Here you'll find 7 sheets that contain bismuth. For each, the effective electron mass, effective hole mass and energy above the bulk were calculated with r2SCAN+D3(BJ) in GPAW.

| crystal | form | electron mass (mₑ) | hole mass (mₑ) | energy above the bulk (J/m²) |
|---|---|---|---|---|
| BiSbTeSe2 | single layer | 0.12 | 0.5 | 0.3 |
| BiSbTe2Se | single layer | 0.11 | 0.5 | 0.3 |
| BiI3 | single layer | 0.44 | 1.5 | 0.2 |
| BiSb3Te2Se4 | 2 layers | 0.14 | 0.9 | 0.3 |
| BiSbS3 | single layer | 0.30 | 1.4 | 0.3 |
| BiTeI | 3 layers | 0.33 | 0.9 | 0.3 |
| BiTeCl | 3 layers | 0.19 | 1.5 | 0.3 |

The effective electron mass ranges from 0.11 mₑ for BiSbTe2Se up to 0.44 mₑ for BiI3. In most cases, the crystals with a larger effective hole mass also show a larger effective electron mass. Compare BiTeCl with BiTeI. Although the effective hole mass of BiTeCl is larger (1.5 mₑ against 0.9 mₑ), its effective electron mass is smaller, at 0.19 mₑ against 0.33 mₑ.